This table holds calculated densities of states near the Fermi level for 7 crystals of space group Imm2. The method was revTPSS, run in VASP. The crystal structures were relaxed beforehand with PBE. Mean atomic mass depends only on the formula. It is not a result of the calculations.

| crystal | mean atomic mass (u) | DOS within 0.2 eV of the Fermi level (states/eV per atom) |
|---|---|---|
| GeSn2Pb3 | 155.3 | 0.248 |
| Ge3Sn4Pb3 | 131.4 | 0.199 |
| GeSn | 95.7 | 0.051 |
| Ge3Sn4C3 | 72.9 | 0.242 |
| Al2GaAs2N | 47.9 | 0.025 |
| TiVO4 | 27.1 | 0.344 |
| SiC | 20.0 | 0.135 |

Here the density of states near the Fermi level does not follow the mean atomic mass in any clear pattern.